Calculated density, minimum direct gap and mean nearest-neighbour distance of crystals that contain antimony

Set: 16 crystals that contain antimony. Quantities: density, minimum direct gap and mean nearest-neighbour distance. Source: PBEsol calculations in GPAW. The mean atomic mass was not computed in these runs. It is set by the composition.

| crystal | mean atomic mass (u) | density (g/cm³) | minimum direct gap (eV) | mean nearest-neighbour distance (Å) |
|---|---|---|---|---|
| SbF3 (Fm-3m) | 45 | 6.8 | 3.49 | 2.425 |
| K2BiSbF12 (Cmmm) | 40 | 3.8 | 3.34 | 2.035 |
| PbSb2O6 (P-31m) | 61 | 6.9 | 2.39 | 2.063 |
| LaIn2SbO6 (P-3m1) | 59 | 6.5 | 2.31 | 2.164 |
| K2Ca2SbAs (P4mm) | 59 | 2.8 | 1.52 | 3.127 |
| Al2BSbAs2 (Imm2) | 56 | 4.4 | 1.33 | 2.248 |
| TlSn2SbO6 (Amm2) | 66 | 8.0 | 1.30 | 2.096 |
| RhSbS (P2_13) | 86 | 7.8 | 1.15 | 2.457 |
| Al6SbAs2P3 (C2) | 44 | 3.2 | 1.06 | 2.421 |
| Al3In2Sb2P3 (Cm) | 65 | 4.2 | 0.97 | 2.468 |
| ScPtSb (half-Heusler) | 121 | 9.6 | 0.94 | 2.731 |
| Al5Sb2As3 (Imm2) | 60 | 4.0 | 0.68 | 2.499 |
| Pb2SbI (P3m1) | 166 | 7.0 | 0.59 | 3.129 |
| Al3GaSbAs3 (Ima2) | 62 | 4.2 | 0.51 | 2.486 |
| Al2BiSb (R3m) | 96 | 5.2 | 0.48 | 2.687 |
| LiZnSb (P6_3mc) | 65 | 5.4 | 0.38 | 2.707 |

A larger minimum direct gap usually goes with a smaller mean nearest-neighbour distance in this table. Compare K2Ca2SbAs and Al3In2Sb2P3. K2Ca2SbAs has the larger minimum direct gap, 1.52 eV against 0.97 eV. Its mean nearest-neighbour distance, 3.127 Å, is still larger than the 2.468 Å of Al3In2Sb2P3. Top of the range in mean nearest-neighbour distance: Pb2SbI, 3.129 Å. Bottom: K2BiSbF12, 2.035 Å.